### Refractive index and band gap of crystals that contain fluorine

We calculated the refractive index and band gap of 8 crystals that contain fluorine with PBE, using Quantum ESPRESSO. The results are shown in the table below. The column with the mean atomic mass is different from the others, because it depends only on the formula and not on any calculation.

| crystal | long-wavelength refractive index | mean atomic mass (u) | band gap (eV) |
|---|---|---|---|
| CdPtF6 (R-3) | 1.73 | 52.7 | 2.046 |
| RbKZn2F6 (Fm-3m) | 1.56 | 36.9 | 3.707 |
| CaPtF6 (R-3) | 1.55 | 43.6 | 2.539 |
| Ca3CdF8 (Pm-3m) | 1.54 | 32.1 | 4.922 |
| KNaZn2F6 (Fm-3m) | 1.52 | 30.7 | 3.647 |
| Rb2TeF6 (Fm-3m) | 1.47 | 45.8 | 4.096 |
| LuF3 (ReO3 type) | 1.40 | 58.0 | 7.287 |
| YF3 (ReO3 type) | 1.40 | 36.5 | 7.192 |

In this table, a larger band gap mostly comes with a lower refractive index. We should read this as a tendency, since not every pair of crystals follows it. We can see an exception when we compare RbKZn2F6 with CaPtF6. RbKZn2F6 has the larger band gap (3.707 eV against 2.539 eV), and yet its refractive index of 1.56 is higher than the 1.55 of CaPtF6.